The table gives volume per atom, shear modulus, density and bulk modulus for 13 crystals of space group Cmmm that contain tin, calculated with PET-OMat-S in UPET.

| crystal | volume per atom (Å³) | shear modulus (GPa) | density (g/cm³) | bulk modulus (GPa) |
|---|---|---|---|---|
| SnSiO4 | 10.22 | 117.6 | 5.7 | 218 |
| TiSnO4 | 11.67 | 92.5 | 5.5 | 187 |
| HfSnO4 | 12.68 | 78.8 | 7.9 | 189 |
| CoIr2Sn3 | 19.36 | 69.8 | 11.4 | 139 |
| Hf4Tl2Sn | 22.48 | 57.6 | 13.1 | 102 |
| FeCo2Sn3 | 17.58 | 47.2 | 8.3 | 98 |
| Fe2CoSn3 | 17.76 | 33.9 | 8.2 | 85 |
| SnPb3S4 | 26.53 | 26.6 | 6.8 | 53 |
| Mg3Sn | 23.12 | 23.9 | 3.4 | 45 |
| SnPb3Se4 | 29.48 | 22.7 | 7.4 | 44 |
| SnPb3Te4 | 34.86 | 18.5 | 7.4 | 37 |
| Mg2InSn | 23.76 | 11.5 | 4.9 | 43 |
| MgIn2Sn | 25.87 | 8.4 | 6.0 | 41 |

As a rule, though with exceptions, a crystal with a larger volume per atom here has a lower bulk modulus. CoIr2Sn3 and FeCo2Sn3 are an exception. The volume per atom of CoIr2Sn3, 19.36 Å³, exceeds that of FeCo2Sn3, 17.58 Å³, yet the bulk modulus of CoIr2Sn3 is higher: 139 GPa against 98 GPa.

At the top of the range in volume per atom stands SnPb3Te4, with 34.86 Å³. At the bottom stands SnSiO4, with 10.22 Å³. The 3 crystals that contain oxygen have a mean volume per atom of 11.52 Å³. The others average 24.08 Å³.